Here we look at 6 crystals that contain sulfur. Their net spin moment per atom, effective hole mass and density, as listed below, are results of calculations with PBE, performed in VASP 6.6.1. We should point out that the mean atomic mass is simply obtained from the formula and was not calculated.

| crystal | structure | net moment per atom (μB) | hole mass (mₑ) | density (g/cm³) | mean atomic mass (u) |
|---|---|---|---|---|---|
| Mg2Mn4SeS5 | P3m1 | 1.67 | 0.556 | 3.0 | 42.30 |
| Mn2ZnCdS4 | Pm | 1.25 | 0.363 | 3.8 | 51.99 |
| MnZn4S5 | P3m1 | 0.50 | 0.659 | 3.8 | 47.68 |
| NaCrTeS4 | P2/m | 0.43 | 1.473 | 3.3 | 47.26 |
| Rb4MoSe2S2 | Cmm2 | 0.22 | 2.332 | 3.3 | 73.32 |
| NaCrS2 | C2/m | 0.00 | 1.946 | 3.2 | 34.78 |

When we compare effective hole mass and net spin moment per atom, we find that they tend to move in opposite directions: a larger effective hole mass mostly goes with a smaller net spin moment per atom. The trend does not hold for Mg2Mn4SeS5 and Mn2ZnCdS4. Although the effective hole mass of Mg2Mn4SeS5 is larger (0.556 mₑ compared with 0.363 mₑ), its net spin moment per atom of 1.67 μB is larger than the 1.25 μB of Mn2ZnCdS4. Of the crystals in the table, Mg2Mn4SeS5 has the largest net spin moment per atom, 1.67 μB, and NaCrS2 has the smallest, 0.00 μB. Averaged over the 3 crystals that contain manganese, the net spin moment per atom comes to 1.14 μB, compared with 0.22 μB for the others.